Mean nearest-neighbour distance and surface energy in films with (110) faces

Values of mean nearest-neighbour distance and surface energy are given for 7 films with (110) faces. All were obtained from PET-OMAD-S calculations performed with UPET 0.3.1.

```
crystal,crystal structure,film,mean nearest-neighbour distance (Å),surface energy (J/m²)
Na2BrCl(110),P4/mmm,5.8 Å,2.81,0.142
LuS(110),rock salt,5.6 Å,2.62,0.811
BaCaSi4(110),C222_1,19.5 Å,2.62,0.651
Cd3TeSe2(110),Cmc2_1,8.7 Å,2.61,0.258
TaC(110),rock salt,11.0 Å,2.17,3.460
InN(110),zinc blende,7.0 Å,2.10,1.441
AlN(110),zinc blende,9.3 Å,1.85,2.356
```

The surface energy ranges from 0.142 J/m² for Na2BrCl(110) to 3.460 J/m² for TaC(110). In general, the mean nearest-neighbour distance is smaller where the surface energy is higher. LuS(110) departs from this tendency: its surface energy is higher than that of Cd3TeSe2(110) (0.811 J/m² against 0.258 J/m²), yet its mean nearest-neighbour distance is larger (2.62 Å against 2.61 Å).